The following table contains the Young's modulus, transverse speed of sound and bulk modulus of 13 crystals of four elements. None of the values are measured. They were obtained from calculations with PET-OMat-S in UPET.

```
crystal,Young's modulus (GPa),transverse speed of sound (km/s),bulk modulus (GPa)
Zr3V2CN4 (R-3m),334.98,4.4,236.6
Ti2TaNi6Pt3 (Pmm2),237.23,2.7,211.0
HfCoRuSi2 (Cmme),214.07,3.0,186.3
Sc2GaIn2N5 (C2/m),258.00,4.0,173.2
Co2Ni3Pd2Pt (Pmm2),217.22,2.7,171.8
Fe5Co3NiPt (Amm2),133.77,2.2,155.4
MnFeNi2Pt4 (I4/mmm),225.73,2.4,145.7
Ag2Au3Pd4Sn3 (P-3m1),34.13,1.0,106.1
MgVAsP (P-3m1),100.23,2.9,88.3
Sc2AlBP4 (Cm),76.96,3.3,75.0
ZnAg2SiTe4 (I-4),42.10,1.7,41.3
Al4TeSeS2 (Pm),39.11,2.3,33.0
Na3BSeS2 (C2/c),26.19,2.1,15.8
```

- Crystals with a higher Young's modulus tend to have a higher bulk modulus as well, although the relation is not strict.
- A case that does not fit is that of MnFeNi2Pt4 and HfCoRuSi2. The Young's modulus is 225.73 GPa for MnFeNi2Pt4 and 214.07 GPa for HfCoRuSi2, and the bulk modulus is 145.7 GPa and 186.3 GPa, so the crystal with the higher Young's modulus here has the lower bulk modulus.
- The mean bulk modulus is 171.0 GPa among the 4 crystals that contain platinum and 106.2 GPa among those that do not.
- Among the crystals in the table, Zr3V2CN4 has the highest bulk modulus, at 236.6 GPa, and Na3BSeS2 the lowest, at 15.8 GPa.